The table lists the density and density of states near the Fermi level of 10 crystals that contain nickel, calculated with AM05 in SIESTA. The mean atomic mass is not a calculated result. It follows from the formula.

<table>
<tr><th>crystal</th><th>structure</th><th>density (g/cm³)</th><th>mean atomic mass (u)</th><th>DOS within 0.2 eV of the Fermi level (states/eV per atom)</th></tr>
<tr><td>NiRu</td><td>P4/mmm</td><td>11.2</td><td>79.88</td><td>1.3</td></tr>
<tr><td>NiCu</td><td>R-3m</td><td>9.5</td><td>61.12</td><td>0.9</td></tr>
<tr><td>NiCu2Sn</td><td>P2_1/m</td><td>9.4</td><td>76.12</td><td>0.4</td></tr>
<tr><td>NiCu3</td><td>Cmmm</td><td>9.4</td><td>62.33</td><td>0.5</td></tr>
<tr><td>InNi3N</td><td>Pm-3m</td><td>9.1</td><td>60.98</td><td>0.4</td></tr>
<tr><td>LaNi2Ge2</td><td>I4/mmm</td><td>7.9</td><td>80.31</td><td>0.8</td></tr>
<tr><td>NiSi</td><td>P2_13</td><td>6.5</td><td>43.39</td><td>0.3</td></tr>
<tr><td>Al2Ni2CuAg</td><td>Amm2</td><td>6.4</td><td>57.13</td><td>0.4</td></tr>
<tr><td>AlNi</td><td>P4/mmm</td><td>6.0</td><td>42.84</td><td>0.4</td></tr>
<tr><td>AlNi</td><td>R-3m</td><td>5.8</td><td>42.84</td><td>0.4</td></tr>
</table>

Mean atomic mass and density of states near the Fermi level tend to rise together in this table. NiCu2Sn and NiCu do not fit. The mean atomic mass is higher for NiCu2Sn (76.12 u against 61.12 u), while the density of states near the Fermi level of NiCu2Sn is lower (0.4 states/eV per atom against 0.9 states/eV per atom). The highest density of states near the Fermi level in the table belongs to NiRu (1.3 states/eV per atom), the lowest to NiSi (0.3 states/eV per atom). Compare NiCu and InNi3N: mean atomic mass 61.12 u and 60.98 u, density of states near the Fermi level 0.9 states/eV per atom and 0.4 states/eV per atom. Similar in one, clearly apart in the other.